Below are 14 crystals that contain arsenic with their minimum direct gap and density, as calculated in the unnamed plane-wave code with r2SCAN. The mean atomic mass is not a calculated result. It follows directly from the formula. Keep in mind that these calculations say nothing about whether every crystal here can be made. Some are known only on paper.

```
crystal,structure,minimum direct gap (eV),mean atomic mass (u),density (g/cm³)
AlInSbAs,P3m1,0.349,85,4.9
Rb2As3,Fmmm,0.664,79,3.7
Ga2In3As3P2,R3m,0.289,77,5.1
AlInAs2,Pmn2_1,1.146,73,4.8
AlGa7As8,Pm,1.071,70,5.1
Al2In2As3P,Amm2,1.368,67,4.5
Ga3InAsP3,Amm2,1.319,61,4.6
Ga2AsP,Cm,1.603,61,4.7
Al2InAs2P,I-4m2,1.707,58,4.1
K2TiAs2,Ibam,0.569,55,2.9
Al3SbAsP,Imm2,1.577,51,3.5
Ta2NbAsO10,Pm,1.243,49,6.2
Sn2As2O7,Fd-3m,2.711,45,6.2
TaNb2AsO10,Amm2,3.591,43,4.5
```

On the whole, the minimum direct gap and the mean atomic mass move in opposite directions: a larger minimum direct gap tends to come with a lower mean atomic mass. The trend breaks for Al2In2As3P and K2TiAs2. Al2In2As3P has a minimum direct gap of 1.368 eV and K2TiAs2 one of 0.569 eV, yet the mean atomic mass is 67 u for Al2In2As3P and 55 u for K2TiAs2, so higher for Al2In2As3P. We see this again for Ga2AsP compared with Ta2NbAsO10: the minimum direct gap is 1.603 eV for Ga2AsP and 1.243 eV for Ta2NbAsO10, so Ga2AsP has the larger minimum direct gap, but the mean atomic mass of Ga2AsP is higher at 61 u versus 49 u.